## Band gaps: results for crystals that contain lithium

Here are the calculated band gaps of 8 crystals that contain lithium. Method: PBE+D3, run in CP2K. All crystal structures had been relaxed with PBEsol before these calculations. Mean atomic masses come from the formulas, not from the calculations.

| crystal | structure | band gap (eV) | mean atomic mass (u) |
|---|---|---|---|
| LiZn | CsCl type | 0.00 | 36.2 |
| NaLiGa2Se4 | C222_1 | 1.94 | 60.7 |
| NaLiAl2Se4 | C222_1 | 2.60 | 50.0 |
| LiAlPI | P6_3mc | 0.00 | 47.9 |
| LiAg | CsCl type | 0.00 | 57.4 |
| LiAgF4 | P2_1/c | 1.65 | 31.8 |
| LiAg2 | P2/m | 0.00 | 74.2 |
| LiAg3I4 | P-43m | 1.93 | 104.8 |

There is no clear trend between mean atomic mass and band gap among these crystals.